## Crystals that contain lead: calculated formation energy and Fermi velocity

Calculations with rev-vdW-DF2 in VASP provided the formation energy and Fermi velocity of the 13 crystals that contain lead listed here.

```json
[
  {"crystal": "GePbTeC (R3m)", "formation energy (eV/atom)": 0.34, "mean Fermi velocity (×10⁵ m/s)": 12.21},
  {"crystal": "SiPbSb2 (R3m)", "formation energy (eV/atom)": 0.27, "mean Fermi velocity (×10⁵ m/s)": 5.11},
  {"crystal": "GePbBi2 (R3m)", "formation energy (eV/atom)": 0.25, "mean Fermi velocity (×10⁵ m/s)": 7.16},
  {"crystal": "SiPbC2 (Pmm2)", "formation energy (eV/atom)": 0.84, "mean Fermi velocity (×10⁵ m/s)": 7.94},
  {"crystal": "SnPbSbCl (Amm2)", "formation energy (eV/atom)": -0.31, "mean Fermi velocity (×10⁵ m/s)": 6.78},
  {"crystal": "SnPbAsF (Amm2)", "formation energy (eV/atom)": -0.67, "mean Fermi velocity (×10⁵ m/s)": 5.20},
  {"crystal": "PdPb2 (I4/mmm)", "formation energy (eV/atom)": -0.15, "mean Fermi velocity (×10⁵ m/s)": 7.49},
  {"crystal": "SiPbBi2 (R3m)", "formation energy (eV/atom)": 0.34, "mean Fermi velocity (×10⁵ m/s)": 6.64},
  {"crystal": "HgPbS2 (Amm2)", "formation energy (eV/atom)": -0.28, "mean Fermi velocity (×10⁵ m/s)": 3.81},
  {"crystal": "GePbCS (R3m)", "formation energy (eV/atom)": 0.40, "mean Fermi velocity (×10⁵ m/s)": 5.31},
  {"crystal": "BePbTeS (R3m)", "formation energy (eV/atom)": -0.52, "mean Fermi velocity (×10⁵ m/s)": 11.29},
  {"crystal": "GePbSbAs (R3m)", "formation energy (eV/atom)": 0.11, "mean Fermi velocity (×10⁵ m/s)": 9.64},
  {"crystal": "RuPbN2 (R3m)", "formation energy (eV/atom)": 0.53, "mean Fermi velocity (×10⁵ m/s)": 2.36}
]
```

A plot of the Fermi velocity against the formation energy would show no clear trend for this set.